The minimum direct gaps given here for 14 crystals that contain gallium were obtained by calculation, using r2SCAN as implemented in GPAW. The calculations use structures that had first been relaxed with LDA. Unlike the other columns, the mean atomic mass was not calculated but taken from the formula of each crystal.

```
crystal,structure,mean atomic mass (u),minimum direct gap (eV)
GaInSb2,P-4m2,107.0,0.27
Ga2Te3,Cc,104.4,0.93
Ga2SbAs,P-4m2,84.0,0.67
GaInAs2,P-4m2,83.6,0.52
Ga4Sb2PN,I-4,70.9,0.78
Ga3AlAs4,Cm,67.0,1.26
GaAlAs2,Cm,61.6,1.66
GaInP2,P-4m2,61.6,1.57
Ga2AsP,Pmn2_1,61.3,1.69
GaInN2,Pmn2_1,53.1,0.97
GaP,R-3m,50.3,1.60
Ga5InN6,P-3m1,45.6,1.38
ScGaN2,R-3m,35.7,3.40
Al2GaInO6,P-3m1,33.5,3.69
```

Crystals with a larger minimum direct gap mostly have a lower mean atomic mass, though not in every case. GaAlAs2 and Ga5InN6 go against this tendency. The minimum direct gap of GaAlAs2 (1.66 eV) is larger than that of Ga5InN6 (1.38 eV), yet its mean atomic mass (61.6 u) is higher than the mean atomic mass of Ga5InN6 (45.6 u). A further exception is GaInP2 compared with GaInN2: GaInP2 has the larger minimum direct gap (1.57 eV against 0.97 eV), yet its mean atomic mass of 61.6 u is higher than the 53.1 u found for GaInN2. The minimum direct gap decreases step by step along GaInP2 1.57 eV, GaInAs2 0.52 eV, GaInSb2 0.27 eV, where one element is exchanged for the one below it in the same group.